Tabulated density of states near the Fermi level, volume per atom and formation energy of crystals that contain germanium

Listed below are 12 crystals that contain germanium together with their density of states near the Fermi level, volume per atom and formation energy, as calculated with optB88-vdW using CP2K.

| crystal | structure | DOS within 0.2 eV of the Fermi level (states/eV per atom) | volume per atom (Å³) | formation energy (eV/atom) |
|---|---|---|---|---|
| VWSi3Ge | Cm | 0.35 | 14.03 | -0.066 |
| Ti3TaSi3Ge | Pm | 0.61 | 15.58 | -0.342 |
| SrZn2Ge2 | I4/mmm | 0.25 | 21.56 | -0.368 |
| Ga2Ge2Te5 | Cm | 0.36 | 29.76 | -0.116 |
| Sc2GeSnTe5 | R3m | 0.21 | 31.67 | -0.766 |
| PdPtGe2 | Pmc2_1 | 0.28 | 17.24 | -0.368 |
| Zr3HfSi2Ge2 | Pm | 0.22 | 18.43 | -0.751 |
| PdRuGe2 | Pmc2_1 | 0.20 | 16.21 | -0.242 |
| CaGe2 | I4/mmm | 0.51 | 25.53 | -0.282 |
| Si4GeC5 | R3m | 0.16 | 11.21 | 0.554 |
| TiVSi2Ge2 | C2 | 0.43 | 14.88 | -0.191 |
| TaWSi3Ge | Cm | 0.25 | 14.91 | -0.080 |

- In general, a higher formation energy goes with a smaller volume per atom, although the trend is not strict.
- The comparison of Ga2Ge2Te5 with Ti3TaSi3Ge departs from the trend: the formation energy is -0.116 eV/atom for Ga2Ge2Te5 and -0.342 eV/atom for Ti3TaSi3Ge, but the volume per atom is 29.76 Å³ and 15.58 Å³, so Ga2Ge2Te5 has the larger value.
- A further exception is CaGe2 against PdPtGe2: its formation energy is higher (-0.282 eV/atom against -0.368 eV/atom), yet its volume per atom is larger (25.53 Å³ against 17.24 Å³).
- With 0.554 eV/atom, the formation energy of Si4GeC5 is the highest in the table. That of Sc2GeSnTe5, -0.766 eV/atom, is the lowest.
- Sc2GeSnTe5 and Zr3HfSi2Ge2 differ little in formation energy (-0.766 eV/atom and -0.751 eV/atom) but markedly in volume per atom (31.67 Å³ and 18.43 Å³).

Calculations of this kind do not show whether all of these crystals can be made, and some of them exist only on paper.